# Results for crystals that contain zirconium: mean nearest-neighbour distance and maximum zone-centre phonon frequency without LO shift

The table below covers 8 crystals that contain zirconium. Its columns give the mean nearest-neighbour distance and maximum zone-centre phonon frequency without LO shift. None of these values was measured. They come from PBEsol calculations in the unnamed plane-wave code.

| crystal | structure | mean nearest-neighbour distance (Å) | max. phonon at Γ, no LO shift (cm⁻¹) |
|---|---|---|---|
| ZrTi3O8 | P2/m | 1.97 | 790.51 |
| ZrHf2TiO8 | Immm | 2.01 | 788.37 |
| Zr3SnPb2O9 | P-3m1 | 2.18 | 839.07 |
| Zr6AlSnC2 | Fm-3m | 2.44 | 588.65 |
| ZrS2 | Fd-3m | 2.55 | 327.51 |
| ZrP | P6_3/mmc | 2.59 | 391.67 |
| Zr2AlSb3 | P-4m2 | 2.89 | 289.08 |
| ZrTe | WC type | 2.89 | 210.63 |

The maximum zone-centre phonon frequency without LO shift and the mean nearest-neighbour distance mostly move in opposite directions here. Where the maximum zone-centre phonon frequency without LO shift is higher, the mean nearest-neighbour distance is usually smaller. The tendency does not always hold. For Zr3SnPb2O9 the maximum zone-centre phonon frequency without LO shift is 839.07 cm⁻¹, for ZrTi3O8 it is 790.51 cm⁻¹. The mean nearest-neighbour distance of Zr3SnPb2O9 is 2.18 Å, which is larger than the 1.97 Å of ZrTi3O8.